**Net spin moment per atom and work function of films that contain chromium**

Below are the net spin moment per atom and work function of 11 films that contain chromium. The values are results of r2SCAN calculations carried out with VASP. The calculations used crystal structures relaxed with PBEsol.

| crystal | crystal structure | film | net moment per atom (μB) | work function (eV) |
|---|---|---|---|---|
| Zr2Ti2CrN5(010) | Immm | 4.4 Å | 0.27 | 2.61 |
| Ti8Cr4C3O3(110) | – | 7 Å, Cr at the surface | 0.58 | 3.52 |
| Cr5S4O6(001) | – | 7 Å, S at the surface | 0.67 | 5.75 |
| TiCrN2(110) | P4/mmm | 8.3 Å | 0.71 | 3.25 |
| CrCuS2(11-20) | R3m | 5.2 Å | 0.75 | 5.21 |
| CrCuSe2(11-20) | R3m | 5.5 Å | 0.75 | 5.18 |
| Cr5Se4O6(001) | – | 7 Å, Se at the surface | 0.76 | 5.11 |
| TiCrSb2(11-20) | P-3m1 | 8.1 Å | 0.86 | 4.44 |
| CrAu3(111) | Cu3Au type | 7.0 Å | 1.14 | 4.84 |
| CrF2(001) | P2_1/c | 4.7 Å | 1.33 | 4.95 |
| Cr3Se4(001) | C2/m | 11.2 Å | 1.43 | 4.99 |

A clear trend of the work function with the net spin moment per atom is not found for these crystals. The largest net spin moment per atom in the table is that of Cr3Se4(001), 1.43 μB, and the smallest is that of Zr2Ti2CrN5(010), 0.27 μB. The 4 crystals that contain titanium have a mean net spin moment per atom of 0.60 μB. For the others, the mean is 0.98 μB.